## Density, Young's modulus and maximum zone-centre phonon frequency without LO shift of crystals that contain selenium

The table below lists the density, Young's modulus and maximum zone-centre phonon frequency without LO shift of 8 crystals that contain selenium, as calculated with PET-OMat-S in UPET.

```json
[
  {"crystal": "MgCdSeS (Pmm2)", "density (g/cm³)": 3.89, "Young's modulus (GPa)": 44.79, "max. phonon at Γ, no LO shift (cm⁻¹)": 314.9},
  {"crystal": "Sc4MnZnSe8 (F-43m)", "density (g/cm³)": 4.50, "Young's modulus (GPa)": 60.74, "max. phonon at Γ, no LO shift (cm⁻¹)": 289.8},
  {"crystal": "Mg4Cd4Te7Se (P3m1)", "density (g/cm³)": 4.57, "Young's modulus (GPa)": 34.28, "max. phonon at Γ, no LO shift (cm⁻¹)": 258.0},
  {"crystal": "Ga4FeAgSe8 (C2)", "density (g/cm³)": 5.03, "Young's modulus (GPa)": 46.83, "max. phonon at Γ, no LO shift (cm⁻¹)": 256.7},
  {"crystal": "Cd3HgSe2S2 (Pm)", "density (g/cm³)": 5.59, "Young's modulus (GPa)": 41.78, "max. phonon at Γ, no LO shift (cm⁻¹)": 255.3},
  {"crystal": "Zn2HgTe2Se (P3m1)", "density (g/cm³)": 6.17, "Young's modulus (GPa)": 27.67, "max. phonon at Γ, no LO shift (cm⁻¹)": 199.6},
  {"crystal": "ScAgSe2 (P4/mmm)", "density (g/cm³)": 5.99, "Young's modulus (GPa)": 58.25, "max. phonon at Γ, no LO shift (cm⁻¹)": 178.3},
  {"crystal": "SnPb2SeS2 (I4/mmm)", "density (g/cm³)": 6.85, "Young's modulus (GPa)": 60.04, "max. phonon at Γ, no LO shift (cm⁻¹)": 161.1}
]
```

Among all entries, MgCdSeS shows the highest maximum zone-centre phonon frequency without LO shift and SnPb2SeS2 the lowest maximum zone-centre phonon frequency without LO shift, with values of 314.9 cm⁻¹ and 161.1 cm⁻¹ respectively. The two properties tend to move in opposite directions: where the maximum zone-centre phonon frequency without LO shift is higher, the density is usually lower. A counterexample appears with Zn2HgTe2Se and ScAgSe2: with 199.6 cm⁻¹ against 178.3 cm⁻¹, Zn2HgTe2Se has the higher maximum zone-centre phonon frequency without LO shift, and still its density is higher, at 6.17 g/cm³ compared with 5.99 g/cm³.